Density of states near the Fermi level and Fermi velocity in a set of elemental crystals

For 11 elemental crystals we calculated the density of states near the Fermi level and Fermi velocity with PBEsol, using Elk 10.4.9, and the results are collected in the following table. All structures used here had first been relaxed with PBE.

| crystal | structure | DOS within 0.2 eV of the Fermi level (states/eV per atom) | mean Fermi velocity (×10⁵ m/s) |
|---|---|---|---|
| Ru | bcc | 2.0 | 3.6 |
| In | I4_1/amd | 0.6 | 12.6 |
| In | hcp | 0.5 | 13.4 |
| Li | hcp | 0.5 | 7.6 |
| Ti | hcp | 1.1 | 2.7 |
| Ca | fcc | 1.3 | 3.8 |
| Pd | fcc | 2.2 | 2.8 |
| Pt | fcc | 1.9 | 4.1 |
| Cu | fcc | 0.3 | 10.7 |
| Ag | hcp | 0.3 | 12.5 |
| Ni | fcc | 1.7 | 2.8 |

As a rule of thumb for this table, the Fermi velocity is lower in crystals whose density of states near the Fermi level is higher. Ru and Ti go against this. Although Ru has the higher density of states near the Fermi level of the two, 2.0 states/eV per atom against 1.1 states/eV per atom, its Fermi velocity is higher, 3.6 ×10⁵ m/s against 2.7 ×10⁵ m/s. A similar exception appears for In (I4_1/amd) and Cu. Here the density of states near the Fermi level of In (I4_1/amd) is higher, 0.6 states/eV per atom against 0.3 states/eV per atom for Cu, but the Fermi velocity of In (I4_1/amd) is higher: 12.6 ×10⁵ m/s compared with 10.7 ×10⁵ m/s.